This table collects calculated change in volume per atom and distance to the site's neighbours for 7 selenium-doped crystals that contain sulfur, obtained with SevenNet-0+D3(BJ) as implemented in SevenNet.

| crystal | crystal structure | defect | change in volume (%) | mean distance to neighbours (Å) |
|---|---|---|---|---|
| MoSnS4 | P-6m2 | Se-doped, cell of 24 atoms | 0.858 | 2.562 |
| HfS2 | CdI2 type | Se-doped, cell of 27 atoms | 0.567 | 2.669 |
| BiSb3Te4S2 | R3m | Se-doped, cell of 30 atoms | 0.516 | 2.896 |
| FeS2 | Pnnm | Se-doped, cell of 24 atoms | 1.365 | 2.321 |
| MgS | rock salt | Se-doped, cell of 54 atoms | 0.694 | 2.637 |
| GaS | P6_3/mmc | Se-doped, cell of 32 atoms | 0.939 | 2.439 |
| SnS2 | P6_3mc | Se-doped, cell of 24 atoms | 0.558 | 2.695 |

Without a single exception, ranking the entries by change in volume per atom gives the opposite sequence to ranking them by distance to the site's neighbours. The change in volume per atom ranges from 0.516 % for Se-doped BiSb3Te4S2 to 1.365 % for Se-doped FeS2.